## Calculated gap between filled and empty levels and defect formation energy of oxygen vacancies in crystals that contain oxygen

The table below collects the gap between filled and empty levels and defect formation energy of 10 oxygen vacancies in crystals that contain oxygen, all of them calculated with PBE in Quantum ESPRESSO.

```
crystal     crystal structure                                                                                defect  gap between filled and empty levels (eV)  defect formation energy (eV)
NaCuO                  I4/mmm                                                           O vacancy, cell of 35 atoms                                     1.440                           3.9
Mg3Zn4CdO8                 Pm                                             O vacancy (site 4 of 6), cell of 31 atoms                                     1.879                           3.5
LaYO3                    P3m1                                            O vacancy (12-fold site), cell of 29 atoms                                     0.928                           6.1
BaPbS2O8               Pmc2_1                                             O vacancy (site 6 of 6), cell of 23 atoms                                     3.221                           2.6
MgZn5O6                    R3                                             O vacancy (site 3 of 4), cell of 23 atoms                                     1.358                           3.7
TaNbO5                   Pmm2                                             O vacancy (site 2 of 7), cell of 27 atoms                                     0.000                           5.6
InGaZnO4                  R3m  O vacancy (next to 1 Ga), +0.8% biaxial strain in the (0001) plane, cell of 27 atoms                                     0.307                           4.0
In2Ge2O7                 C2/m                                             O vacancy (site 2 of 3), cell of 32 atoms                                     1.924                           2.8
Mg2Zn3CdO6               P3m1                                             O vacancy (site 4 of 6), cell of 35 atoms                                     0.722                           3.7
SiSn3O8                  C2/m                                            O vacancy (next to 1 Si), cell of 35 atoms                                     1.503                           3.5
```

Among these crystals the gap between filled and empty levels is largest for the O vacancy in BaPbS2O8, at 3.221 eV, and smallest for the O vacancy in TaNbO5, at 0.000 eV. The defect formation energy broadly moves against the gap between filled and empty levels, so that crystals whose gap between filled and empty levels is larger tend to have a defect formation energy that is lower. The tendency does not hold everywhere. Compared with the O vacancy in InGaZnO4, the O vacancy in LaYO3 has the larger gap between filled and empty levels (0.928 eV against 0.307 eV) but a defect formation energy that is higher, 6.1 eV against 4.0 eV.